### The defect formation energy and maximum gap near the Fermi level of point defects in crystals that contain nitrogen compared

In the table that follows, each of 12 point defects in crystals that contain nitrogen is listed with its defect formation energy and maximum gap near the Fermi level, as calculated in GPAW 26.7.0 with r2SCAN.

| crystal | crystal structure | defect | defect formation energy (eV) | max. gap near the Fermi level (eV) |
|---|---|---|---|---|
| BN | wurtzite | B interstitial, cell of 49 atoms | 14.51 | 1.58 |
| Zr3Si3N8 | R3 | Si vacancy, cell of 27 atoms | 6.90 | 1.21 |
| Si5GeN8 | Pm | Si interstitial, cell of 29 atoms | 6.64 | 1.84 |
| ZnGeN2 | R-3m | Ge vacancy, cell of 27 atoms | 5.19 | 1.46 |
| Sc2Al3InN6 | Cm | N vacancy (next to 2 Al, 2 In and 2 Sc), cell of 35 atoms | 3.32 | 1.49 |
| Sn3N4 | Fd-3m | N vacancy, cell of 27 atoms | 1.95 | 0.48 |
| Sr4MgZnN4 | Cmmm | N vacancy (next to 1 Mg), cell of 29 atoms | 1.68 | 0.96 |
| Y3ScIn2N6 | Pmmm | N interstitial, cell of 25 atoms | 1.49 | 0.55 |
| MgSnN2 | R3m | N vacancy (next to 3 Mg and 1 Sn), cell of 27 atoms | 1.07 | 1.04 |
| SiGeSnN4 | Pm | Si-on-Ge antisite (site 2 of 2), cell of 28 atoms | −2.39 | 2.27 |
| Si3Ge3N8 | R3 | Si-on-Ge antisite, cell of 28 atoms | −2.53 | 3.69 |
| ScInN2 | P2/m | Sc-on-In antisite (site 2 of 2), cell of 24 atoms | −4.46 | 1.69 |

No clear connection between the maximum gap near the Fermi level and the defect formation energy can be read from these values. Taking the 4 crystals that contain germanium as one group, we find a mean maximum gap near the Fermi level of 2.31 eV, and for all other crystals 1.12 eV.